# Ionisation energy, electron affinity and band gap of films that contain arsenic

The following table gives calculated values of ionisation energy, electron affinity and band gap for 18 films that contain arsenic. All calculations used PBE and were run in CP2K 2026.2. Before the calculations, each structure was relaxed using PBEsol.

\begin{tabular}{lrrrrr}
\hline
crystal & crystal structure & film & ionisation energy (eV) & electron affinity (eV) & band gap (eV) \\
\hline
Al2AsP(11-20) & R3m & 5.9 Å & 5.48 & 5.169 & 0.313 \\
Al4AsP3(010) & Cm & 5.9 Å & 5.47 & 5.154 & 0.312 \\
AlGa3As2P2(010) & Cm & 5.9 Å & 5.32 & 5.014 & 0.307 \\
Al5As2P3(110) & – & 10 Å, As at the surface & 5.53 & 4.688 & 0.845 \\
Si2As2O(010) & Cmc2\_1 & 12.6 Å & 5.11 & 4.565 & 0.544 \\
LiAsSe2(110) & C2/m & 10.8 Å & 5.07 & 4.534 & 0.532 \\
Ir2SbAsS2(001) & P2\_1 & 5.9 Å & 4.87 & 4.439 & 0.428 \\
AlGaAsN(11-20) & P3m1 & 5.4 Å & 4.97 & 4.439 & 0.533 \\
Al2InAsP2(11-20) & P3m1 & 8.0 Å & 5.49 & 4.235 & 1.251 \\
Ga4SbAsP2(11-20) & R3m & 10.0 Å & 4.87 & 4.228 & 0.638 \\
Al4GaSbAs4(11-20) & R3m & 8.2 Å & 4.98 & 4.069 & 0.909 \\
Si15As2N18(0001) & – & 7 Å, As at the surface & 5.33 & 4.061 & 1.274 \\
AlGa4As5(100) & Imm2 & 8.1 Å & 4.99 & 3.963 & 1.025 \\
In3Sb2As(11-20) & P3m1 & 9.0 Å & 4.67 & 3.898 & 0.771 \\
Al4GaAs5(100) & Imm2 & 4.0 Å & 5.63 & 3.742 & 1.893 \\
Ga2InAs2P(100) & Imm2 & 4.0 Å & 5.14 & 3.649 & 1.487 \\
AlAuAsBr(010) & Cc & 9.1 Å & 5.32 & 3.589 & 1.735 \\
BaSrHgAs2(11-20) & P3m1 & 6.9 Å & 3.89 & 2.905 & 0.987 \\
\hline
\end{tabular}

The band gap ranges from 0.307 eV for AlGa3As2P2(010) to 1.893 eV for Al4GaAs5(100). The band gap and the electron affinity tend to run in opposite directions: where the band gap is larger, the electron affinity is usually smaller. An exception: Al2InAsP2(11-20) has a larger band gap than In3Sb2As(11-20) (1.251 eV and 0.771 eV), but the electron affinity of Al2InAsP2(11-20), 4.235 eV, is larger than that of In3Sb2As(11-20), 3.898 eV.